## Calculated values of net spin moment per atom, band gap on the k-point mesh and formation energy for crystals of space group R3 that contain oxygen

Calculations with PBE+U, performed in VASP 6.6.1, yield the net spin moment per atom, band gap on the k-point mesh and formation energy of the 11 crystals of space group R3 that contain oxygen listed below. Zero stands for any gap under 0.1 eV. The mean atomic mass given in the table is not a result of the calculations but follows directly from the chemical formula.

\begin{tabular}{lrrrr}
\hline
crystal & net moment per atom (μB) & gap on the k-point mesh (eV) & formation energy (eV/atom) & mean atomic mass (u) \\
\hline
MgTi2MnO6 & 0.00 & 2.5 & -3.165 & 27 \\
Ti2CrNiO6 & 0.20 & 0.0 & -2.716 & 30 \\
Mn3SbO4F3 & 0.00 & 2.3 & -2.253 & 37 \\
Mn3AsO4F3 & 0.00 & 2.5 & -2.251 & 33 \\
CaVSb2O6 & 0.10 & 1.3 & -2.241 & 43 \\
Co3PO4F3 & 0.00 & 3.1 & -2.077 & 30 \\
VFe3O6 & 0.30 & 1.6 & -1.917 & 31 \\
Mn2InBiO6 & 0.80 & 0.5 & -1.862 & 53 \\
MnFe2AsO6 & 0.60 & 1.3 & -1.730 & 34 \\
GaFe2AsO6 & 0.00 & 1.6 & -1.686 & 35 \\
Cr2AuBiO6 & 0.40 & 0.3 & -1.538 & 61 \\
\hline
\end{tabular}

The net spin moment per atom and the band gap on the k-point mesh tend to move in opposite directions across the table. The tendency does not hold for MnFe2AsO6 and Ti2CrNiO6. With a net spin moment per atom of 0.60 μB, MnFe2AsO6 exceeds Ti2CrNiO6 (0.20 μB), but the band gap on the k-point mesh of MnFe2AsO6, 1.3 eV, is larger than that of Ti2CrNiO6, 0.0 eV. Likewise, VFe3O6 has a larger net spin moment per atom than CaVSb2O6, at 0.30 μB compared with 0.10 μB, but the band gap on the k-point mesh of VFe3O6 (1.6 eV) is larger than that of CaVSb2O6 (1.3 eV). Of the crystals listed, 3 contain fluorine. Their mean net spin moment per atom is 0.00 μB, while that of the others is 0.30 μB.